All values in the table below are results of calculations with PBEsol in VASP 6.6.1. They give the maximum shift of a host atom, density of states near the Fermi level and outward shift of the neighbours of 9 point defects in crystals that contain nitrogen.

```
crystal    crystal structure                                               defect  max. shift of a host atom (Å)  DOS within 0.4 eV of the Fermi level (states/eV per atom)  mean outward shift of neighbours (Å)
ZrTiN2                P4/mmm  N vacancy (next to 4 Ti and 2 Zr), cell of 31 atoms                           0.16                                                      0.400                                  0.12
CrMoN2                  Pmm2                         Cr vacancy, cell of 31 atoms                           0.09                                                      0.544                                  0.07
Zr2Nb3CN4                 Cm            N vacancy (site 3 of 4), cell of 29 atoms                           0.11                                                      0.353                                  0.05
Ti4BS2N                P-3m1                          B vacancy, cell of 31 atoms                           0.04                                                      0.401                                  0.04
ZrHfN2                P4/nmm                  Zr-on-Hf antisite, cell of 32 atoms                           0.04                                                      0.304                                  0.03
Ta6CN2                  P312                         Ta vacancy, cell of 26 atoms                           0.16                                                      0.375                                  0.01
ZrHfCN                  P3m1                  Hf-on-Zr antisite, cell of 36 atoms                           0.02                                                      0.312                                 −0.02
Zr4CN                   Cmmm                    N-on-C antisite, cell of 24 atoms                           0.03                                                      0.573                                 −0.02
Zr2HfCN2               P-3m1                  Hf-on-Zr antisite, cell of 24 atoms                           0.03                                                      0.289                                 −0.02
```

Crystals with a larger outward shift of the neighbours tend to have a larger maximum shift of a host atom as well. The tendency does not hold for the Cr vacancy in CrMoN2 and the Ta vacancy in Ta6CN2. With an outward shift of the neighbours of 0.07 Å, the Cr vacancy in CrMoN2 exceeds the Ta vacancy in Ta6CN2 (0.01 Å), but the maximum shift of a host atom of the Cr vacancy in CrMoN2, 0.09 Å, is smaller than that of the Ta vacancy in Ta6CN2, 0.16 Å. The 3 crystals that contain hafnium have a mean maximum shift of a host atom of 0.03 Å. For the remaining crystals the mean is 0.10 Å.